**Overview of band gap and volume per atom in crystals that contain sulfur**

GPAW calculations at the PBE+D3 level provide the band gap and volume per atom listed here for 7 crystals that contain sulfur. Typically, PBE+D3 underestimates band gaps relative to measurement.

```
crystal,structure,band gap (eV),volume per atom (Å³)
CdS,NiAs type,0.658,20.426
In2SeS,P-3m1,0.516,28.173
Zn3HgSe2S2,P3m1,0.228,22.491
ZnHg3S4,P-43m,0.163,24.092
SnS2,P6_3/mmc,0.000,22.695
HgS,zinc blende,0.000,25.887
SiS2,P6_3/mmc,0.000,18.165
```

Of all entries, In2SeS has the largest volume per atom, at 28.173 Å³, and SiS2 the smallest, at 18.165 Å³. In these data, volume per atom and band gap do not appear to be related in any clear way.